Computed electron affinity and band gap for a set of films that contain oxygen

This table reports calculated electron affinity and band gap for 12 films that contain oxygen. All values come from r2SCAN calculations performed in the unnamed code. The crystal structures used in these calculations had previously been relaxed with PBE.

| crystal | crystal structure | film | electron affinity (eV) | band gap (eV) |
|---|---|---|---|---|
| Al2O3(100) | Pbcn | 10.6 Å | 1.76 | 4.65 |
| SnO2(0001) | P3_221 | 6.4 Å | 6.55 | 1.89 |
| HfO2(001) | P2_1/c | 5.3 Å | 2.62 | 4.76 |
| Sr2ZrHfO6(100) | I4/m | 8.7 Å | 1.97 | 4.13 |
| SrMgO2(001) | Pnma | 17.1 Å | 2.49 | 3.30 |
| YTaO4(001) | P2_1 | 5.4 Å | 0.81 | 2.88 |
| TiWO5(100) | Pmn2_1 | 5.7 Å | 5.22 | 2.20 |
| Mg2ZnCdO4(010) | Cm | 5.1 Å | 3.62 | 2.20 |
| MgTiO3(11-20) | R-3 | 7.6 Å | 3.99 | 3.15 |
| MgGeO3(001) | C2/m | 17.2 Å | 4.63 | 1.96 |
| AlInO3(11-20) | R3m | 8.2 Å | 4.78 | 1.94 |
| LaAgO2(11-20) | P6_3/mmc | 5.8 Å | 1.60 | 2.44 |

- An inverse relation between electron affinity and band gap is apparent. Crystals whose electron affinity is larger generally have a smaller band gap, though not in every case.
- One departure from the trend concerns HfO2(001) and YTaO4(001). With 2.62 eV against 0.81 eV, HfO2(001) has the larger electron affinity, but its band gap (4.76 eV) is larger than that of YTaO4(001) (2.88 eV).
- A further exception concerns SrMgO2(001) and LaAgO2(11-20): SrMgO2(001) has the larger electron affinity (2.49 eV against 1.60 eV), yet its band gap is larger than that of LaAgO2(11-20) (3.30 eV against 2.44 eV).